For each of 8 crystals of three elements, the table lists the minimum optical phonon frequency and minimum direct gap. These are computed values, obtained with LDA as implemented in SIESTA 5.4.2.

```
crystal     structure  min. optical phonon at Γ (cm⁻¹)  minimum direct gap (eV)
AuIrS2           R-3m                             72.7                    1.306
TiIrSb   half-Heusler                            201.9                    1.746
W2MoO9           Cmmm                           -336.9                    0.454
MgHgS2           R-3m                             81.2                    1.818
AuIrSe2          R-3m                             56.5                    0.901
ZnCdTe2           R3m                             32.5                    0.851
MgZnO2             Cm                            105.3                    2.073
GeSnO4           Cmmm                             58.0                    0.651
```

As a rule, the minimum optical phonon frequency is higher where the minimum direct gap is larger, though the rule is not strict. The tendency does not hold for MgHgS2 and TiIrSb. With 1.818 eV against 1.746 eV, MgHgS2 has the larger minimum direct gap, but with 81.2 cm⁻¹ against 201.9 cm⁻¹, its minimum optical phonon frequency is lower. No crystal in the table exceeds the minimum direct gap of MgZnO2, which is 2.073 eV, and none falls below that of W2MoO9, which is 0.454 eV.

If the table shows a negative phonon frequency, that frequency is in fact imaginary. The structure is then not stable in this form.